All values in this table were calculated with LDA, using SIESTA 5.4.2. It covers the mean nearest-neighbour distance, minimum direct gap and formation energy of 20 crystals that contain tin.

| crystal | mean nearest-neighbour distance (Å) | minimum direct gap (eV) | formation energy (eV/atom) |
|---|---|---|---|
| Hg2SnPb2S5 (R3m) | 2.80 | 0.5 | −0.4934 |
| NaSnP (P6_3mc) | 2.70 | 1.1 | −0.3129 |
| HfSn3Se6S2 (P3m1) | 2.66 | 0.8 | −0.6813 |
| Ge2Sn2Se3S (Pm) | 2.65 | 0.7 | −0.4003 |
| ZrSn2S6 (P-3m1) | 2.57 | 1.3 | −0.9528 |
| SnPbP2 (P3m1) | 2.56 | 0.7 | 0.1590 |
| TiSnBr6 (Fm-3m) | 2.52 | 1.3 | −1.2358 |
| PtSnS4 (C2/m) | 2.42 | 1.1 | −0.6040 |
| NaSnN (P6_3mc) | 2.29 | 1.4 | −0.3943 |
| SnPb2O3 (P2_1/m) | 2.25 | 1.8 | −1.4001 |
| SnO (wurtzite) | 2.24 | 1.1 | −1.0873 |
| Ba2ZrSnO6 (P4/mmm) | 2.23 | 2.5 | −3.2386 |
| LiSnN (P6_3mc) | 2.19 | 1.8 | −0.4913 |
| MgSn2O3 (P4/nmm) | 2.15 | 1.5 | −1.8688 |
| GeSnO2 (P4/nmm) | 2.15 | 1.9 | −1.4290 |
| BaHf2SnO6 (Pmm2) | 2.15 | 3.2 | −3.4056 |
| SrSnO3 (Imma) | 2.14 | 1.9 | −2.6254 |
| CaSnO3 (P4mm) | 2.08 | 1.9 | −2.4241 |
| ZrHfSn2O8 (I-4) | 2.02 | 3.1 | −2.9245 |
| SnSiO4 (P321) | 1.75 | 2.1 | −2.2060 |

The upper end of the formation energy range was 0.1590 eV/atom, for SnPbP2. The lower end was −3.4056 eV/atom, for BaHf2SnO6. A larger minimum direct gap mostly went together with a lower formation energy. NaSnN and HfSn3Se6S2 went against this trend. NaSnN had the larger minimum direct gap of the two (1.4 eV against 0.8 eV), yet its formation energy was higher: −0.3943 eV/atom against −0.6813 eV/atom. The 10 crystals that contain oxygen had a mean formation energy of −2.2609 eV/atom, the others one of −0.5407 eV/atom.